For 11 crystals of space group C2/m we calculated the density and volume per atom with PBE in VASP 6.6.1, and the results are in the table below. The mean atomic mass column is taken from the formula rather than from the calculations.

```
crystal,mean atomic mass (u),density (g/cm³),volume per atom (Å³)
MgH4Cl2O2,14.6,1.8,13.6
LaAlO3,42.8,5.1,13.8
MgAg2SnSe4,84.3,6.2,22.5
CaH2CClO3,17.2,2.3,12.3
SiGe2,57.8,4.3,22.5
Zr4HfNb2N7,59.1,8.4,11.7
AlCu5,57.5,7.7,12.4
LiAg3Rh2O6,52.7,6.9,12.7
Sc2BN3,23.8,3.7,10.7
Ni2Rh3,85.2,11.0,12.9
NaCrSe2,58.2,4.6,21.0
```

- On the whole, the density and the mean atomic mass go up together: a higher density tends to come with a higher mean atomic mass.
- LiAg3Rh2O6 and NaCrSe2 go the other way. Although the density of LiAg3Rh2O6 (6.9 g/cm³) is higher than that of NaCrSe2 (4.6 g/cm³), the mean atomic mass of LiAg3Rh2O6 (52.7 u) is lower than that of NaCrSe2 (58.2 u).
- With a volume per atom of 21.0 Å³ against 12.7 Å³ for LiAg3Rh2O6, the atoms of NaCrSe2 are spread out enough to make it the less dense of the two, despite their higher mass.
- Of all crystals in the table, Ni2Rh3 has the highest density (11.0 g/cm³) and MgH4Cl2O2 the lowest density (1.8 g/cm³).